### Summary of defect formation energy and density of states near the Fermi level in point defects in crystals that contain tantalum

r2SCAN calculations in VASP give the defect formation energy and density of states near the Fermi level shown below for 7 point defects in crystals that contain tantalum.

```
crystal   crystal structure                                              defect  defect formation energy (eV)  DOS within 0.4 eV of the Fermi level (states/eV per atom)
Zr2TaC3               P-3m1                 Zr-on-Ta antisite, cell of 24 atoms                        -0.609                                                      0.204
TiTaSi4                F222  Ti-on-Si antisite (10-fold site), cell of 36 atoms                         0.738                                                      0.302
HfTaNbC3               I4mm                 Ta-on-Hf antisite, cell of 30 atoms                         0.818                                                      0.306
TaSi2                P6_222                        Si vacancy, cell of 26 atoms                         1.436                                                      0.278
TiTaAl2              P4/mmm                        Ta vacancy, cell of 31 atoms                         1.486                                                      0.582
Ta2CN                  P3m1  Ta vacancy (next to 3 C and 1 N), cell of 35 atoms                         3.189                                                      0.382
TaNbRu6                C2/m                        Ta vacancy, cell of 31 atoms                         3.803                                                      1.079
```

With 1.079 states/eV per atom, the Ta vacancy in TaNbRu6 tops the table in density of states near the Fermi level. At the bottom is the Zr-on-Ta antisite in Zr2TaC3, with 0.204 states/eV per atom. Broadly, a crystal with a higher defect formation energy also has a higher density of states near the Fermi level. This does not hold for the Si vacancy in TaSi2 and the Ti-on-Si antisite in TiTaSi4. Although the Si vacancy in TaSi2 has the higher defect formation energy (1.436 eV against 0.738 eV), its density of states near the Fermi level of 0.278 states/eV per atom is lower than the 0.302 states/eV per atom of the Ti-on-Si antisite in TiTaSi4. Crystals that contain carbon (3 in all) average 0.297 states/eV per atom in density of states near the Fermi level, against 0.560 states/eV per atom for the remaining ones. These defects carry no charge, and their energies assume atoms exchanged with the pure elements.